## Band gap on the k-point mesh and maximum atomic spin moment of crystals that contain calcium

We begin with a table of 15 crystals that contain calcium and their band gap on the k-point mesh and maximum atomic spin moment. The values come from calculations with r2SCAN, carried out in VASP 6.6.1. The crystal structures were relaxed beforehand with PBE+U, a different method from the one used for these values. Zero stands for any gap under 0.1 eV. Unlike the other columns, the mean atomic mass does not come from the calculations but from the formula of each crystal.

```
crystal	gap on the k-point mesh (eV)	mean atomic mass (u)	max. spin moment of an atom (μB)
Rb2Ca2FeO4 (C2/m)	1.28	41	3.65
Ca2Mg2MnO5 (R-3m)	2.67	26	4.51
CaCr4Cu3O12 (Im-3)	0.00	32	2.57
Ca2Mn3O8 (C2/m)	1.76	29	2.92
CaNi2SiO6 (Cc)	0.54	28	1.72
CaYCr2O6 (Pmn2_1)	0.00	33	2.48
Ca2CrIrO6 (P-1)	0.00	42	2.73
CaCr3NiO8 (R-3m)	0.00	29	2.28
CaLiFeF6 (P-31c)	2.85	24	4.29
Sr3CaNi2O6 (Cm)	0.33	43	1.52
Ca6Cr5O15 (P1)	0.50	28	2.69
CaV3O6 (R3m)	0.00	29	1.63
Ca4Mn6O13 (Fmm2)	0.65	30	3.49
Ca3Mn2O6 (R-3c)	1.48	30	4.40
BaCa2Fe6O12 (P-6)	1.12	35	4.06
```

The 5 crystals that contain chromium have a mean band gap on the k-point mesh of 0.10 eV, while the others average 1.27 eV. Crystals with a larger band gap on the k-point mesh tend to have a larger maximum atomic spin moment as well. We should not read too much into this tendency. For CaNi2SiO6 the band gap on the k-point mesh is 0.54 eV and for Ca2CrIrO6 it is 0.00 eV, so CaNi2SiO6 has the larger band gap on the k-point mesh. Its maximum atomic spin moment, however, is smaller, at 1.72 μB against 2.73 μB.